## The ionisation energy, band gap and electron affinity of films with (0001) faces

Calculations with LDA in VASP 6.6.1 give the ionisation energy, band gap and electron affinity of the 8 films with (0001) faces listed below. The structures used here come from an earlier relaxation with PBE.

```
crystal        crystal structure                    film  ionisation energy (eV)  band gap (eV)  electron affinity (eV)
LiTaO3(0001)                 R-3                  19.3 Å                    7.06            4.4                     2.7
SiO2(0001)                     –   7 Å, O at the surface                    8.72            3.4                     5.3
AlN(0001)               P6_3/mmc                  10.4 Å                    5.64            3.3                     2.4
AlGaO3(0001)                 R-3                   4.5 Å                    6.28            2.6                     3.6
Si3N4(0001)               P6_3/m                   5.9 Å                    6.44            2.2                     4.2
Si2SeO3(0001)                  –  7 Å, Se at the surface                    6.59            2.2                     4.4
In2S3(0001)                 R-3c                   8.9 Å                    6.99            1.6                     5.4
ZnSnO3(0001)                 R-3                  19.1 Å                    7.26            1.5                     5.8
```

Of all entries, ZnSnO3(0001) shows the largest electron affinity and AlN(0001) the smallest electron affinity. There is a tendency for the band gap to be smaller in crystals whose electron affinity is larger. SiO2(0001) and AlGaO3(0001) go against the tendency. With 5.3 eV against 3.6 eV, the electron affinity of SiO2(0001) is larger, while its band gap, 3.4 eV, is larger than that of AlGaO3(0001), 2.6 eV. SiO2(0001) and In2S3(0001) have nearly the same electron affinity, 5.3 eV and 5.4 eV, but clearly different band gaps: 3.4 eV and 1.6 eV.